The table below gives the density, mean nearest-neighbour distance and formation energy of 7 crystals of space group Cm, as calculated with vdW-DF in SIESTA. The column of mean atomic mass is derived from the chemical formulae rather than from the calculations.

```
crystal    density (g/cm³)  mean nearest-neighbour distance (Å)  formation energy (eV/atom)  mean atomic mass (u)
Ta2NbCN2              11.3                                 2.11                       −1.06                    82
Mn2BiSbO6              6.6                                 2.03                       −1.64                    54
CaVAsO6                3.2                                 1.81                       −2.21                    29
ZrTa2CN2              10.7                                 2.13                       −1.12                    82
Ti2BiSbO6              6.1                                 2.01                       −2.24                    52
Fe2BiSbO6              6.1                                 2.00                       −1.41                    54
TiTa2CN2              10.6                                 2.11                       −1.10                    75
```

Taken as a whole, the table shows a higher density for crystals whose mean nearest-neighbour distance is larger. An exception is found in ZrTa2CN2 and Ta2NbCN2. The mean nearest-neighbour distance of ZrTa2CN2 is larger (2.13 Å against 2.11 Å), but its density, at 10.7 g/cm³, is lower than that of Ta2NbCN2, at 11.3 g/cm³. The values of mean nearest-neighbour distance lie between 1.81 Å, found for CaVAsO6, and 2.13 Å, found for ZrTa2CN2.